Minimum optical phonon frequency and effective electron mass across crystals that contain lithium

We run r2SCAN calculations in the unnamed code on 7 crystals that contain lithium and collect their minimum optical phonon frequency and effective electron mass in the table below. The formula alone fixes the mean atomic mass, so that column needs no calculation.

| crystal | structure | min. optical phonon at Γ (cm⁻¹) | mean atomic mass (u) | electron mass (mₑ) |
|---|---|---|---|---|
| LiBS2 | I-42d | 165.9 | 20.5 | 0.42 |
| Li3TaO4 | Pmn2_1 | 92.1 | 33.2 | 0.69 |
| LiScO2 | P4_12_12 | 74.5 | 21.0 | 0.62 |
| KNa2LiO2 | I4mm | 59.5 | 20.7 | 0.42 |
| LiIn2AgS4 | I-4 | 52.2 | 59.1 | 0.23 |
| Li2YInO4 | I-4m2 | 41.7 | 35.2 | 0.41 |
| LiGe2BiO6 | P4/mmm | -220.0 | 45.7 | 0.24 |

If we scan the minimum optical phonon frequency column, LiBS2 comes out on top and LiGe2BiO6 ends up at the bottom. When the mean atomic mass goes up, the minimum optical phonon frequency mostly goes down. Compare Li3TaO4 with KNa2LiO2. With 33.2 u against 20.7 u, Li3TaO4 has the higher mean atomic mass, yet its minimum optical phonon frequency of 92.1 cm⁻¹ comes out higher than the 59.5 cm⁻¹ we find for KNa2LiO2. Check the signs in the phonon table. A negative entry means the frequency is imaginary, and with an imaginary frequency the structure cannot stay stable in this form.